Data brief: band gap and electron affinity of films that contain arsenic

The table lists the band gap and electron affinity of 8 films that contain arsenic, calculated with HSE06@PBE in GPAW 26.7.0. Structures come from an earlier relaxation with PBEsol.

| crystal | crystal structure | film | band gap (eV) | electron affinity (eV) |
|---|---|---|---|---|
| Cd2As2O7(110) | C2/m | 10.9 Å | 3.6 | 4.9 |
| Al3Ga2AsP4(010) | Cm | 3.9 Å | 2.8 | 3.5 |
| Ga3InAs2P2(010) | Cm | 8.0 Å | 1.8 | 3.8 |
| Al3SbAs2(100) | Imm2 | 8.3 Å | 1.7 | 3.9 |
| Ga3SbAs2(010) | Cc | 7.1 Å | 1.5 | 3.6 |
| Ga5InAs6(10-10) | P31m | 18.2 Å | 1.5 | 3.8 |
| Al5InAs3P3(010) | Cm | 6.0 Å | 1.0 | 4.9 |
| Al3InAs4(010) | Cm | 6.1 Å | 0.9 | 4.7 |

The mean electron affinity is 3.7 eV over the 4 crystals that contain gallium and 4.6 eV over the remainder. Sorting by band gap does not bring the electron affinity into any clear order.